Calculations with PBE in Quantum ESPRESSO gave the ionisation energy and band gap of the 12 films with (11-20) faces that contain tellurium listed here.

```
crystal             crystal structure   film  ionisation energy (eV)  band gap (eV)
ZnBe3Te2S2(11-20)                 R3m  9.6 Å                    5.38            1.8
MgCdTe2(11-20)                    R3m  9.3 Å                    5.59            1.9
ZnCd2Hg2Te5(11-20)                R3m  4.6 Å                    5.27            1.6
Pb5TeS4(11-20)                   R-3m  8.6 Å                    4.68            1.3
SrMgTeSe(11-20)                   R3m  6.5 Å                    4.31            1.8
BeTe(11-20)                  wurtzite  4.0 Å                    5.91            2.9
InCuTe2(11-20)                   P3m1  8.8 Å                    4.52            0.3
GeSn4Te4Se(11-20)                 R3m  6.6 Å                    4.63            0.5
Zn3Cd2TeS4(11-20)                 R3m  4.1 Å                    5.96            2.5
Zn2BeHg2Te5(11-20)                R3m  8.8 Å                    5.15            1.1
ZnCdTe2(11-20)                    R3m  9.0 Å                    5.29            1.5
BeCdHgTe3(11-20)                 P3m1  8.9 Å                    5.21            1.2
```

Of the crystals listed, BeTe(11-20) had the largest band gap, 2.9 eV, and InCuTe2(11-20) had the smallest band gap, 0.3 eV. A larger band gap mostly went together with a higher ionisation energy. An exception was SrMgTeSe(11-20): its band gap of 1.8 eV was larger than the 1.2 eV of BeCdHgTe3(11-20), yet its ionisation energy, 4.31 eV, was lower than that of BeCdHgTe3(11-20), 5.21 eV.